### Table of band gaps for crystals that contain bismuth

Using VASP and optB88-vdW, we obtained the band gaps of 13 crystals that contain bismuth, listed in the table that follows. Before the calculations reported here, each structure was relaxed with PBE+D3(BJ). We include the mean atomic mass for reference. It is obtained from the formula, not computed.

```
crystal       structure  band gap (eV)  mean atomic mass (u)
Ta3Bi3Te4Se2       P3m1           0.00                   153
BiTe              P-3m1           0.00                   168
BiPTe              P3m1           0.00                   123
BiSbTe             P3m1           0.00                   153
TaBiSe4              Cm           0.00                   118
BiAsTe             P3m1           0.00                   137
Bi3As3Te4Se2       P3m1           0.18                   127
BiSb3Te2Se4          Pm           0.26                   115
Bi4S3O3              C2           0.60                    98
CuBiCl4            C2/m           0.67                    69
BiIO             P4/nmm           1.57                   117
BiSCl              Pnma           1.77                    92
LiBiCl4            C2/m           2.80                    60
```

With a nearly equal mean atomic mass (115 u versus 117 u), BiSb3Te2Se4 and BiIO still have a markedly different band gap, 0.26 eV versus 1.57 eV. Crystals with a higher mean atomic mass tend to have a smaller band gap, though not necessarily without exceptions. One departure concerns Bi3As3Te4Se2 and TaBiSe4. With 127 u, Bi3As3Te4Se2 has a higher mean atomic mass than TaBiSe4 with 118 u, but its band gap is larger: 0.18 eV compared with 0.00 eV. The tendency also fails for BiIO compared with Bi4S3O3. The mean atomic mass of BiIO is higher (117 u against 98 u), and yet its band gap is larger than that of Bi4S3O3 (1.57 eV against 0.60 eV). Averaged over the 3 crystals that contain chlorine, the band gap is 1.75 eV. For the remaining crystals it is 0.26 eV.